## Calculated values of density, volume per atom and density of states near the Fermi level for crystals of space group I4/mmm

The following table reports calculated density, volume per atom and density of states near the Fermi level for 6 crystals of space group I4/mmm, obtained with PBE+D4 in VASP.

| crystal | density (g/cm³) | volume per atom (Å³) | DOS within 0.2 eV of the Fermi level (states/eV per atom) |
|---|---|---|---|
| La | 6.57 | 35.126 | 2.0 |
| Ca | 1.64 | 40.548 | 1.4 |
| BaLaBi | 6.86 | 39.151 | 1.3 |
| Ba2Bi | 5.97 | 44.808 | 0.6 |
| KLaBi | 5.30 | 40.453 | 0.6 |
| In | 7.31 | 26.080 | 0.5 |

Among the crystals considered, In has the highest density (7.31 g/cm³), whereas Ca has the lowest density (1.64 g/cm³). A larger volume per atom is, for most of the crystals, accompanied by a lower density. For BaLaBi and La the trend is reversed: BaLaBi has the larger volume per atom of the two (39.151 Å³ against 35.126 Å³), while its density is higher (6.86 g/cm³ against 6.57 g/cm³). The higher density of BaLaBi despite its larger volume per atom follows from its heavier atoms: their mean mass is 161.74 u, against 138.91 u for La. As density equals the mean atomic mass divided by the volume per atom, the larger mass outweighs the larger volume. The volume per atom of Ca (40.548 Å³) is close to that of KLaBi (40.453 Å³), while the density of Ca (1.64 g/cm³) departs clearly from that of KLaBi (5.30 g/cm³).